Calculated values of minimum optical phonon frequency and formation energy are given below for 13 crystals that contain nitrogen. All were obtained with SevenNet-0 using SevenNet.

| crystal | structure | min. optical phonon at Γ (cm⁻¹) | formation energy (eV/atom) |
|---|---|---|---|
| Ga2In3As3N2 | R3m | 22 | 0.06 |
| KVCuN2 | P-4m2 | −167 | −0.27 |
| Al2InB3N6 | P3m1 | 70 | −0.61 |
| VWN2 | Imm2 | 133 | −0.65 |
| VMo2N3 | P6_3/mmc | 67 | −0.69 |
| AlB4N5 | R3m | 158 | −1.04 |
| Y2Al3BN6 | Cm | −532 | −1.15 |
| Zr2MoN3 | P-3m1 | 94 | −1.16 |
| Sr2IN | R-3m | 63 | −1.19 |
| Sc2Al3BN6 | Cm | −441 | −1.29 |
| Hf2TaNbN4 | Pmm2 | −30 | −1.43 |
| ScAlN2 | P3m1 | 177 | −1.49 |
| Zr3Hf2Ti2N7 | C2/m | 81 | −1.74 |

The formation energy ranges from −1.74 eV/atom for Zr3Hf2Ti2N7 to 0.06 eV/atom for Ga2In3As3N2. No clear relation between the formation energy and the minimum optical phonon frequency is apparent in this table. The formation energy of Y2Al3BN6 (−1.15 eV/atom) is nearly the same as that of Zr2MoN3 (−1.16 eV/atom), but the minimum optical phonon frequency differs clearly: −532 cm⁻¹ against 94 cm⁻¹. When the 3 crystals that contain vanadium are taken separately, their mean formation energy is −0.54 eV/atom, against −1.10 eV/atom for all others.

Imaginary phonon frequencies are listed in the table as negative numbers. Where one appears, the structure is taken to be unstable in the form given. Some of these crystals exist only on paper, and calculations of this kind do not show whether all of them can be made.